Using PBEsol calculations run in Quantum ESPRESSO 7.5, the density, density of states near the Fermi level and mean nearest-neighbour distance were determined for 21 crystals of space group P3m1 that contain ruthenium. The results are shown below. The mean atomic mass listed in the table is obtained from the formula, not from the calculations.

```
crystal	mean atomic mass (u)	density (g/cm³)	DOS within 0.2 eV of the Fermi level (states/eV per atom)	mean nearest-neighbour distance (Å)
Al6CoNiRu	42	4.585	0.5	2.44
Al4Ni3Cu2Ru	51	6.332	0.5	2.39
Al6CoRu3	52	5.885	0.5	2.47
RuMoSiC	59	8.334	1.0	2.22
TaCrRu2N4	61	10.442	0.8	2.06
CoNi2Ru	69	10.189	1.3	2.46
Co2NiRu	69	10.238	1.2	2.45
Al3NiIrRu	72	9.367	0.4	2.52
CoNiRuGe6	73	7.836	0.5	2.43
CoCuRu	75	10.384	1.2	2.50
AlRhRu	77	9.447	0.7	2.59
MnCoRu2	79	11.037	1.2	2.46
CoRu	80	11.093	1.0	2.49
Co2RhRu	80	11.057	1.0	2.48
Al4Ir2Ru2Mo	88	8.766	0.7	2.48
NiRh2Ru	91	11.832	1.4	2.55
AlCuIrRu	96	11.946	0.6	2.57
Rh3Ru7	102	12.609	1.0	2.62
RuPbAsP	104	7.471	0.5	2.42
Ir3Ru7	128	15.770	0.8	2.63
RuRe	144	17.130	0.8	2.66
```

- The density ranges from 4.585 g/cm³ for Al6CoNiRu to 17.130 g/cm³ for RuRe.
- On the whole, the mean atomic mass follows the density, with crystals of higher density mostly showing a higher mean atomic mass.
- Comparing TaCrRu2N4 with RuPbAsP shows a departure from the tendency: TaCrRu2N4 has the higher density (10.442 g/cm³ versus 7.471 g/cm³) but the lower mean atomic mass (61 u versus 104 u).
- RuPbAsP is less dense than TaCrRu2N4 even though its atoms are heavier. The reason is that they take up more room, with a volume per atom of 23.01 Å³ against 9.76 Å³. Since density is the mean atomic mass divided by the volume per atom, the extra room more than offsets the extra mass.
- Taking the 7 crystals that contain aluminium as one group, their mean density comes to 8.047 g/cm³, against 11.102 g/cm³ for all other crystals in the table.